Below are Young's modulus, bulk modulus and Poisson's ratio of 9 crystals of space group Imm2. All values were calculated with PBEsol in VASP.

| crystal | Young's modulus (GPa) | bulk modulus (GPa) | Poisson's ratio |
|---|---|---|---|
| YSc3InN5 | 318.7 | 193.51 | 0.23 |
| AlB2Sb3 | 133.3 | 82.08 | 0.23 |
| Ga3Sb2As | 83.9 | 55.85 | 0.25 |
| Al3In2As3P2 | 91.8 | 70.37 | 0.28 |
| Ga2InN3 | 215.8 | 167.20 | 0.28 |
| Cu2SiSeS2 | 92.9 | 87.20 | 0.32 |
| MgZn2Se3 | 59.3 | 58.43 | 0.33 |
| AlCuPt | 176.7 | 187.80 | 0.34 |
| Cd4HgTe5 | 38.0 | 40.79 | 0.34 |

Bulk modulus ranges from 40.79 GPa for Cd4HgTe5 to 193.51 GPa for YSc3InN5. Where the bulk modulus is higher, the Young's modulus is usually higher too.

An exception: Cu2SiSeS2 has a higher bulk modulus than AlB2Sb3 (87.20 GPa against 82.08 GPa), while its Young's modulus is lower (92.9 GPa against 133.3 GPa). 3 crystals here contain indium. Their bulk modulus averages 143.69 GPa, against 85.36 GPa for the others.